Computed band gaps across crystals of space group P4_2/nmc

The band gaps of 7 crystals of space group P4_2/nmc were computed in VASP at the r2SCAN level and are listed here. Before these calculations, all structures had been relaxed with PBEsol. The mean atomic mass column is derived from each formula rather than computed.

```json
[
  {"crystal": "Cd3P2", "mean atomic mass (u)": 79.84, "band gap (eV)": 0.428},
  {"crystal": "Al4Te", "mean atomic mass (u)": 47.11, "band gap (eV)": 0.000},
  {"crystal": "ZrO2", "mean atomic mass (u)": 41.07, "band gap (eV)": 4.584},
  {"crystal": "ZrSe2", "mean atomic mass (u)": 83.06, "band gap (eV)": 0.714},
  {"crystal": "Zn3P2", "mean atomic mass (u)": 51.62, "band gap (eV)": 0.659},
  {"crystal": "Cu3P2", "mean atomic mass (u)": 50.52, "band gap (eV)": 0.000},
  {"crystal": "Hg3P2", "mean atomic mass (u)": 132.74, "band gap (eV)": 0.000}
]
```

The mean atomic mass and the band gap vary here without an evident connection.